## Crystals of space group R3 that contain germanium: density of states near the Fermi level, lattice parameter a and density

The table lists density of states near the Fermi level, lattice parameter a and density for 6 crystals of space group R3 that contain germanium. We compute every value with PBE, running SIESTA.

| crystal | DOS within 0.2 eV of the Fermi level (states/eV per atom) | a (Å) | density (g/cm³) |
|---|---|---|---|
| VCo3Si3Ge | 0.976 | 6.43 | 6.578 |
| Ni4Si3Ge | 0.359 | 6.45 | 6.731 |
| Ni3Si4Ge | 0.412 | 6.19 | 5.711 |
| Pd4Si3Ge | 0.296 | 6.89 | 8.031 |
| Co3WSi3Ge | 0.778 | 6.49 | 8.539 |
| Co3MoSi3Ge | 0.791 | 6.48 | 7.130 |

The table shows a clear tendency. Crystals whose lattice parameter a is larger mostly have a density that is higher too. Take Pd4Si3Ge and Co3WSi3Ge. The lattice parameter a of Pd4Si3Ge is larger, 6.89 Å against 6.49 Å, but its density, 8.031 g/cm³, is lower than that of Co3WSi3Ge, 8.539 g/cm³. Pd4Si3Ge has the largest lattice parameter a in the table, 6.89 Å, and Ni3Si4Ge has the smallest, 6.19 Å.